Results for single layers: minimum direct gap and effective electron mass

Entries: 10 single layers. Columns: minimum direct gap and effective electron mass, as calculated with r2SCAN+D4 in VASP. Structures were relaxed beforehand with r2SCAN+D3(BJ).

```
crystal    minimum direct gap (eV)  electron mass (mₑ)
Sb4Te3Se3                      1.1                 0.1
Bi3SbTe6                       1.3                 0.1
BiSbTeSe2                      1.3                 0.1
GaIn3Se3S                      2.0                 0.2
InSbS                          2.2                 0.3
Ga4Se3S                        2.6                 0.3
CdI2                           3.1                 0.5
MgCdH4O4                       3.3                 0.6
Cd3Br4Cl2                      4.2                 0.4
CdCl2                          4.7                 0.5
```

As a rule, though not without exceptions, a crystal with a larger effective electron mass also has a larger minimum direct gap. The comparison between CdI2 and Cd3Br4Cl2 breaks the pattern. The effective electron mass is 0.5 mₑ for CdI2 and 0.4 mₑ for Cd3Br4Cl2, but the minimum direct gap of CdI2, 3.1 eV, is smaller than the 4.2 eV found for Cd3Br4Cl2.